Entries: 12 crystals of four elements. Columns: net spin moments per atom, as calculated with r2SCAN+rVV10 in VASP. These calculations use structures previously relaxed with LDA. Only the mean atomic mass is not computed here. It is derived from the formula.

| crystal | net moment per atom (μB) | mean atomic mass (u) |
|---|---|---|
| Fe3CoNiPd (Amm2) | 1.83 | 65.26 |
| Mn6ZnGaN2 (Fm-3m) | 1.67 | 49.27 |
| MnFeCo3Pd3 (Pmmm) | 1.63 | 75.86 |
| MnFeCo3Pt3 (Pmmm) | 1.61 | 109.10 |
| Mn2CoIrSi2 (Pmc2_1) | 1.22 | 69.53 |
| Mn4Co3IrSi4 (Pm) | 1.22 | 58.43 |
| Hf2NbCr2N5 (R3m) | 0.46 | 62.39 |
| TaNbV2O8 (Pm) | 0.31 | 41.98 |
| TiMnPb2O6 (P4/mmm) | 0.30 | 61.32 |
| Ca2TiMnO6 (P4/mmm) | 0.30 | 27.90 |
| BaCaVO4 (I4mm) | 0.14 | 41.76 |
| SrCaVO4 (I4mm) | 0.14 | 34.66 |

Of the entries, 5 contain oxygen. Their net spin moment per atom averages 0.24 μB, that of the others 1.38 μB. As a rule, though not without exceptions, a crystal with a higher mean atomic mass also has a larger net spin moment per atom. The comparison between Mn2CoIrSi2 and Mn6ZnGaN2 breaks the pattern. The mean atomic mass is 69.53 u for Mn2CoIrSi2 and 49.27 u for Mn6ZnGaN2, but the net spin moment per atom of Mn2CoIrSi2, 1.22 μB, is smaller than the 1.67 μB found for Mn6ZnGaN2.